Listed below are 14 crystals of space group P4/mmm that contain molybdenum together with their elastic constant C33, transverse speed of sound and Poisson's ratio. These quantities were computed with PET-OMat-S, and the calculations were run in UPET 0.3.1.

| crystal | C33 (GPa) | transverse speed of sound (km/s) | Poisson's ratio |
|---|---|---|---|
| Ti2CuMo | 206 | 2.308 | 0.38 |
| TiAl4Ag2Mo | 136 | 2.405 | 0.36 |
| Ti2GaMo | 191 | 2.912 | 0.31 |
| Ti3Ru2Mo | 320 | 2.995 | 0.33 |
| NbAl3Mo4 | 304 | 3.049 | 0.32 |
| RuMo | 359 | 3.054 | 0.33 |
| Rh2WMo | 445 | 3.222 | 0.28 |
| Co6WMo | 359 | 3.295 | 0.29 |
| Nb2Ru9Mo | 362 | 3.299 | 0.30 |
| Al5RhMo2 | 247 | 3.348 | 0.31 |
| ZrMoN2 | 525 | 3.358 | 0.35 |
| K2HfMoO6 | 282 | 4.220 | 0.22 |
| K2ZrMoO6 | 254 | 4.580 | 0.23 |
| K2TiMoO6 | 245 | 4.961 | 0.22 |

The transverse speed of sound and the Poisson's ratio vary largely in opposite directions: a higher transverse speed of sound usually coincides with a lower Poisson's ratio. One deviation concerns ZrMoN2 and Ti2GaMo. The transverse speed of sound is higher for ZrMoN2, at 3.358 km/s against 2.912 km/s, but the Poisson's ratio of ZrMoN2, 0.35, is higher than that of Ti2GaMo, 0.31. A comparison of averages gives a mean Poisson's ratio of 0.22 for the 3 crystals that contain potassium, against 0.32 for all other entries. For the crystals K2TiMoO6 0.22, K2ZrMoO6 0.23, K2HfMoO6 0.22, related by substitution of one element down a group of the periodic table, the Poisson's ratio follows no monotonic course.